# Calculated volume per atom and density of states near the Fermi level for crystals of space group P3m1

The table below lists the volume per atom and density of states near the Fermi level of 15 crystals of space group P3m1, calculated with PBEsol in VASP. The column with the mean atomic mass is derived from the formula, not from the calculated results.

| crystal | volume per atom (Å³) | mean atomic mass (u) | DOS within 0.2 eV of the Fermi level (states/eV per atom) |
|---|---|---|---|
| InNiAg2 | 16.4 | 97.31 | 0.531 |
| NbSi2SnC2 | 14.6 | 48.63 | 0.685 |
| Co3Ru2Mo | 12.2 | 79.15 | 1.160 |
| Cu2GeTe2S | 19.2 | 81.16 | 0.585 |
| InB3N4 | 7.9 | 25.41 | 0.163 |
| Ga3As2N | 18.8 | 62.17 | 0.100 |
| ZrTiMo2N4 | 10.3 | 48.38 | 0.472 |
| GePbC | 19.4 | 97.28 | 0.321 |
| NiCuPt | 12.6 | 105.77 | 1.183 |
| BSbN2 | 10.6 | 40.15 | 0.230 |
| TiAl3Co | 15.5 | 37.55 | 0.640 |
| MnNiSbI | 20.1 | 90.57 | 0.539 |
| TaSnPbC | 21.1 | 129.72 | 0.641 |
| NbCrN2 | 11.4 | 43.23 | 0.525 |
| Ni2PF | 11.8 | 41.84 | 0.603 |

- In terms of volume per atom, TaSnPbC comes out on top with 21.1 Å³, and InB3N4 at the bottom with 7.9 Å³.
- On the whole, volume per atom increases along with mean atomic mass: where the mean atomic mass is higher, the volume per atom is usually larger too.
- Exceptions exist, such as ZrTiMo2N4 compared with TiAl3Co. The mean atomic mass of ZrTiMo2N4 (48.38 u) is higher than that of TiAl3Co (37.55 u), but its volume per atom (10.3 Å³) is smaller than 15.5 Å³.
- Averaged over the 5 crystals that contain nitrogen, the volume per atom comes to 11.8 Å³, while the other crystals give a mean of 16.3 Å³.